Below are the effective electron mass, formation energy, density and volume per atom of 9 crystals of space group Fmm2. We calculated them with PBEsol, using VASP. These results say nothing about whether each crystal can actually be made. Some of them exist only on paper.

\begin{tabular}{lrrrr}
\hline
crystal & electron mass (mₑ) & formation energy (eV/atom) & density (g/cm³) & volume per atom (Å³) \\
\hline
Si3CO8 & 0.620 & -2.32 & 1.994 & 15.6 \\
HfSi3O8 & 0.664 & -2.98 & 2.646 & 20.4 \\
Sc3AlGa4P8 & 0.726 & -0.56 & 3.237 & 22.1 \\
Hf2SiGeO8 & 0.731 & -2.76 & 3.293 & 24.6 \\
Ca12BiSb3P2O3 & 0.232 & -1.67 & 3.843 & 24.0 \\
Cs2Ga2Br3Cl3 & 0.277 & -1.39 & 4.144 & 30.1 \\
TiZnCu2Se2S2 & 1.116 & -0.66 & 4.839 & 19.8 \\
Ga2In2SbP3 & 0.045 & -0.20 & 4.929 & 24.6 \\
TiAg4Se2S2 & 0.715 & -0.43 & 5.788 & 22.4 \\
\hline
\end{tabular}

Crystals with a higher formation energy tend to have a higher density as well. The rule is not strict. Sc3AlGa4P8 is an exception. Its formation energy is higher than that of Ca12BiSb3P2O3 (-0.56 eV/atom against -1.67 eV/atom). Yet its density is lower: 3.237 g/cm³ against 3.843 g/cm³. The formation energy ranges from -2.98 eV/atom for HfSi3O8 to -0.20 eV/atom for Ga2In2SbP3. Take the averages. The 3 crystals that contain silicon come to -2.69 eV/atom in formation energy, and the rest to -0.82 eV/atom.